The table lists the maximum shift of a host atom, defect formation energy and outward shift of the neighbours of 11 point defects in crystals that contain gallium, calculated with PET-OMAD-S+D3(BJ) in UPET.

```
crystal    crystal structure                                                                                defect  max. shift of a host atom (Å)  defect formation energy (eV)  mean outward shift of neighbours (Å)
YSc4GaN6                P2/m                                             N vacancy (site 4 of 4), cell of 23 atoms                          0.149                           4.4                                 0.059
AlGa2As3              Cmc2_1                                            Ga vacancy (site 1 of 2), cell of 23 atoms                          0.356                           3.3                                −0.247
Ga3AlAs4                P3m1                                            Ga vacancy (site 3 of 3), cell of 31 atoms                          0.374                           3.2                                −0.233
Al3Ga2Sb5                R3m                                            Sb vacancy (site 2 of 5), cell of 29 atoms                          0.749                           3.1                                −0.525
AlGa2InO6                 R3                                                   Ga-on-Al antisite, cell of 40 atoms                          0.064                           2.9                                 0.051
Ga2SbAs                P-4m2                                                          As vacancy, cell of 31 atoms                          0.579                           2.7                                −0.523
GaCuSe2                I-42d                                                          Se vacancy, cell of 31 atoms                          0.623                           2.6                                −0.020
GaInN2                   R3m                                   N vacancy (next to 3 Ga and 1 In), cell of 27 atoms                          0.330                           2.2                                 0.009
GaSe                     R3m  Ga vacancy (site 2 of 2), −1.5% biaxial strain in the (0001) plane, cell of 27 atoms                          1.175                           1.0                                −0.375
AlGa6P4N3                R3m                                     Al-on-Ga antisite (site 2 of 6), cell of 42 atoms                          0.028                          −0.2                                 0.008
AlGa2AsP2                 Cm                                                    P-on-As antisite, cell of 36 atoms                          0.073                          −0.2                                −0.066
```

- In most cases, the outward shift of the neighbours is smaller where the maximum shift of a host atom is larger.
- Comparing the N vacancy in YSc4GaN6 with the Al-on-Ga antisite in AlGa6P4N3 gives a counterexample. The maximum shift of a host atom of the N vacancy in YSc4GaN6 (0.149 Å) exceeds that of the Al-on-Ga antisite in AlGa6P4N3 (0.028 Å), while the outward shift of the neighbours of the N vacancy in YSc4GaN6 (0.059 Å) is larger than that of the Al-on-Ga antisite in AlGa6P4N3 (0.008 Å).
- Among the entries, the largest outward shift of the neighbours belongs to the N vacancy in YSc4GaN6, at 0.059 Å, and the smallest to the Sb vacancy in Al3Ga2Sb5, at −0.525 Å.
- The mean outward shift of the neighbours is 0.025 Å among the 3 crystals that contain nitrogen and −0.242 Å among the remainder.